This entry lists 8 point defects in crystals that contain carbon together with their maximum atomic spin moment and maximum gap near the Fermi level, which I obtained from r2SCAN+rVV10 calculations in VASP. The geometries come from an earlier relaxation with r2SCAN.

| crystal | crystal structure | defect | max. spin moment of an atom (μB) | max. gap near the Fermi level (eV) |
|---|---|---|---|---|
| CaCO3 | R-3c | Ca vacancy, cell of 39 atoms | 0.149 | 5.609 |
| Al2CO | P-6m2 | Al vacancy (next to 3 C and 2 O), cell of 31 atoms | 0.152 | 0.966 |
| HfSi4C5 | I-4 | B-doped, cell of 40 atoms | 0.178 | 1.580 |
| Si4SnC5 | P3m1 | Bi-doped, cell of 40 atoms | 0.291 | 0.325 |
| HfTi2Si3C6 | P31m | Ti vacancy, cell of 35 atoms | 0.300 | 0.411 |
| Si5C3 | P-43m | C interstitial, cell of 33 atoms | 0.375 | 0.443 |
| Si5SnC6 | C2 | C interstitial, cell of 37 atoms | 0.425 | 0.905 |
| MnCO3 | R-3c | Mn vacancy, cell of 39 atoms | 4.572 | 2.076 |

The largest maximum atomic spin moment here belongs to the Mn vacancy in MnCO3, at 4.572 μB. At the other end is the Ca vacancy in CaCO3, with 0.149 μB. The maximum gap near the Fermi level and the maximum atomic spin moment appear unrelated here. For the 3 entries that contain oxygen, the mean maximum atomic spin moment comes to 1.624 μB, compared with 0.314 μB for all others.